For 10 films with (11-20) faces, the band gap and surface energy come from calculations with PBEsol in Quantum ESPRESSO. The table collects them.

```
crystal           crystal structure   film  band gap (eV)  surface energy (J/m²)
Tl3AsSe3(11-20)                 R3m  4.9 Å            1.7                   0.24
Pb5Se2S3(11-20)                R-3m  4.2 Å            1.7                   0.27
SrAl2InSb(11-20)               P3m1  6.8 Å            0.0                   0.55
WSiC2(11-20)                 P6_3mc  4.6 Å            0.0                   2.24
NiCu(11-20)                 WC type  6.2 Å            0.0                   2.36
LiTaO2(11-20)              P6_3/mmc  4.3 Å            0.0                   2.42
Zr2CS(11-20)               P6_3/mmc  5.1 Å            0.0                   2.43
HfMoN2(11-20)                 P-6m2  5.9 Å            0.0                   2.46
Nb3VN4(11-20)                 P-6m2  5.8 Å            0.0                   2.80
ZrHfCN(11-20)                  P3m1  8.0 Å            0.0                   3.08
```

- At the top of the range in surface energy is ZrHfCN(11-20), with 3.08 J/m². At the bottom is Tl3AsSe3(11-20), with 0.24 J/m².
- In general, a larger band gap goes with a lower surface energy.
- The mean surface energy is 2.78 J/m² for the 3 crystals that contain nitrogen, and 1.50 J/m² for the others.